Computed Fermi velocity, density and mean nearest-neighbour distance for crystals that contain niobium

Listed below are 7 crystals that contain niobium with their Fermi velocity, density and mean nearest-neighbour distance, all calculated with r2SCAN+SOC using the unnamed code.

| crystal | structure | mean Fermi velocity (×10⁵ m/s) | density (g/cm³) | mean nearest-neighbour distance (Å) |
|---|---|---|---|---|
| NbRh3 | Cu3Au type | 5.453 | 11.54 | 2.7342 |
| TaNbCN | R3m | 8.075 | 11.29 | 2.1859 |
| Nb3W | Fm-3m | 5.890 | 11.07 | 2.8244 |
| Nb3Ru | Fm-3m | 5.343 | 9.48 | 2.7851 |
| NbN | NiAs type | 4.532 | 8.33 | 2.2105 |
| Nb2V | I4/mmm | 3.956 | 7.96 | 2.7376 |
| NbP | WC type | 3.754 | 6.42 | 2.5444 |

Of all entries, TaNbCN has the highest Fermi velocity (8.075 ×10⁵ m/s) and NbP the lowest Fermi velocity (3.754 ×10⁵ m/s). Crystals with a higher Fermi velocity tend to have a higher density. An exception appears when TaNbCN is compared with NbRh3. With a Fermi velocity of 8.075 ×10⁵ m/s against 5.453 ×10⁵ m/s, TaNbCN has the higher Fermi velocity, while its density (11.29 g/cm³) is lower than that of NbRh3 (11.54 g/cm³).